We start with a table of 8 crystals of space group Pm-3m. Its columns show the density, Young's modulus, bulk modulus and Poisson's ratio, each calculated with CP2K at the LDA level.

```
crystal  density (g/cm³)  Young's modulus (GPa)  bulk modulus (GPa)  Poisson's ratio
Ca3PCl3             2.48                  77.68                48.1            0.231
CaB6                2.54                 220.48               155.6            0.264
Si                  2.99                  83.10               109.0            0.373
Al4AsP3             3.54                 125.05               104.0            0.300
Sc3PbB              6.14                 175.11                89.2            0.173
Sc3BBi              6.16                 167.63                89.3            0.187
Sb                  7.12                  72.00                64.6            0.317
Zr4CN3              7.38                 444.31               279.8            0.235
```

The density ranges from 2.48 g/cm³ for Ca3PCl3 up to 7.38 g/cm³ for Zr4CN3. Knowing the Young's modulus of a crystal in this table tells us little about its density.